# Maximum shift of a host atom, outward shift of the neighbours and maximum atomic spin moment of point defects in crystals that contain iron, calculated values

Using LDA in VASP, we calculated the maximum shift of a host atom, outward shift of the neighbours and maximum atomic spin moment of 11 point defects in crystals that contain iron, which the table below summarizes.

| crystal | crystal structure | defect | max. shift of a host atom (Å) | mean outward shift of neighbours (Å) | max. spin moment of an atom (μB) |
|---|---|---|---|---|---|
| InFeO3 | P6_3/mmc | O vacancy (3-fold site), cell of 29 atoms | 0.22 | 0.22 | 2.2 |
| Li3FeF6 | P-31m | F vacancy, cell of 29 atoms | 0.35 | 0.20 | 4.0 |
| Na2FeCoF6 | C2/m | Na vacancy, cell of 29 atoms | 0.21 | 0.11 | 3.8 |
| Li6FeNiN4 | I222 | Li vacancy (next to 4 N), cell of 23 atoms | 0.35 | 0.08 | 1.1 |
| Fe3Si | Fm-3m | Fe vacancy (next to 8 Fe), cell of 31 atoms | 0.03 | 0.00 | 2.3 |
| Fe3Co2Ni | P4/mmm | Fe-on-Co antisite, cell of 24 atoms | 0.02 | 0.00 | 2.5 |
| FeNi3Pt4 | P-4m2 | Fe vacancy, cell of 31 atoms | 0.04 | -0.02 | 2.8 |
| FeNi3 | Cu3Au type | Ni vacancy, cell of 31 atoms | 0.06 | -0.03 | 2.8 |
| Fe2Ni | I4/mmm | Fe vacancy, −0.5% biaxial strain in the (001) plane, cell of 26 atoms | 0.11 | -0.03 | 2.3 |
| FeH2SO5 | C2/c | O vacancy (3-fold site), cell of 35 atoms | 0.56 | -0.04 | 3.6 |
| KFe2As2 | I4/mmm | As vacancy, cell of 24 atoms | 0.18 | -0.16 | 1.7 |

The maximum shift of a host atom and the maximum atomic spin moment show no clear relation in this set. The F vacancy in Li3FeF6 has the largest maximum atomic spin moment in the table, and the Li vacancy in Li6FeNiN4 has the smallest maximum atomic spin moment.